**Table of basal-plane product of resistivity and mean free path, c-axis Drude plasma energy and mean nearest-neighbour distance for crystals of space group P4/mmm**

The following table holds the basal-plane product of resistivity and mean free path, c-axis Drude plasma energy and mean nearest-neighbour distance of 6 crystals of space group P4/mmm. The values come from calculations in Quantum ESPRESSO with PBE.

```
crystal  basal-plane product of resistivity and mean free path (×10⁻¹⁶ Ω m²)  c-axis Drude plasma energy (eV)  mean nearest-neighbour distance (Å)
NbCrCN                                                                  9.39                             5.54                                 2.13
HfNbCN                                                                  7.70                             7.17                                 2.25
TiVC2                                                                  10.31                             5.54                                 2.11
CaCuS2                                                                 13.98                             0.64                                 2.48
CoRu                                                                    3.95                             7.49                                 2.58
NiCu                                                                    5.79                             5.18                                 2.51
```

In the table, the mean nearest-neighbour distance of CoRu (2.58 Å) is the largest, and that of TiVC2 (2.11 Å) the smallest. Crystals with a larger mean nearest-neighbour distance tend to have a smaller basal-plane product of resistivity and mean free path. CaCuS2 and NbCrCN depart from this tendency. The mean nearest-neighbour distance of CaCuS2 is larger (2.48 Å against 2.13 Å), but its basal-plane product of resistivity and mean free path is larger (13.98 ×10⁻¹⁶ Ω m² against 9.39 ×10⁻¹⁶ Ω m²).